Crystals that contain selenium: densities

For 8 crystals that contain selenium, the table gives the densities as calculated with PBEsol+SOC in VASP 6.6.1. Unlike the other columns, the mean atomic mass is fixed by the chemical formula.

| crystal | mean atomic mass (u) | density (g/cm³) |
|---|---|---|
| Pb2SeS (P4/mmm) | 131 | 8.1 |
| CdHgTeSe (Pmm2) | 130 | 6.9 |
| HfSe (WC type) | 129 | 11.4 |
| SnPbSe2 (R-3m) | 121 | 7.4 |
| TeSe (P4/mmm) | 103 | 6.5 |
| AlAgSe2 (P6_3/mmc) | 73 | 5.3 |
| ZnSe (zinc blende) | 72 | 5.3 |
| TiSe (WC type) | 63 | 6.4 |

With density values of 6.5 g/cm³ and 6.4 g/cm³, TeSe and TiSe are nearly alike in this respect, yet their mean atomic mass is 103 u and 63 u, respectively. A higher density generally goes with a higher mean atomic mass. TiSe and AlAgSe2 run against this tendency. TiSe has the higher density, 6.4 g/cm³ against 5.3 g/cm³, but its mean atomic mass, 63 u, is lower than the 73 u of AlAgSe2. Density equals mean atomic mass over volume per atom. For AlAgSe2 the mean atomic mass is larger than for TiSe, but the volume per atom is also larger, 22.788 Å³ against 16.539 Å³, and by a greater factor. Hence AlAgSe2 is the less dense crystal.